Using RPBE in Quantum ESPRESSO 7.5, we computed the minimum direct gap, electron affinity and ionisation energy of 9 films with (11-20) faces. The table summarizes what came out. Keep in mind that the geometries come from an earlier relaxation with PBEsol.

| crystal | crystal structure | film | minimum direct gap (eV) | electron affinity (eV) | ionisation energy (eV) |
|---|---|---|---|---|---|
| Al2O3(11-20) | R-3 | 4.8 Å | 3.655 | 3.249 | 6.880 |
| Zn4CdS5(11-20) | R3m | 7.7 Å | 2.511 | 3.551 | 6.062 |
| AlGaPN(11-20) | P3m1 | 3.5 Å | 2.526 | 3.004 | 5.484 |
| MgZnO2(11-20) | R3m | 9.7 Å | 2.142 | 3.315 | 5.369 |
| AlSb(11-20) | wurtzite | 13.1 Å | 1.251 | 3.721 | 4.821 |
| AlGaAsN(11-20) | P3m1 | 7.0 Å | 0.997 | 3.768 | 4.765 |
| InAlSb2(11-20) | P3m1 | 11.2 Å | 1.227 | 3.792 | 4.678 |
| GeTe(11-20) | – | 10 Å, Ge at the surface | 0.606 | 4.064 | 4.596 |
| Ge3Pb2Te5(11-20) | – | 10 Å, Pb at the surface | 0.319 | 3.561 | 3.778 |

Sorting by minimum direct gap and by ionisation energy gives broadly similar orders, since crystals with a larger minimum direct gap tend to have a higher ionisation energy. When AlGaPN(11-20) and Zn4CdS5(11-20) are compared, the tendency is reversed: AlGaPN(11-20) has the larger minimum direct gap, 2.526 eV against 2.511 eV, yet its ionisation energy is lower, 5.484 eV against 6.062 eV. Of the crystals listed, Al2O3(11-20) has the highest ionisation energy (6.880 eV) and Ge3Pb2Te5(11-20) has the lowest ionisation energy (3.778 eV).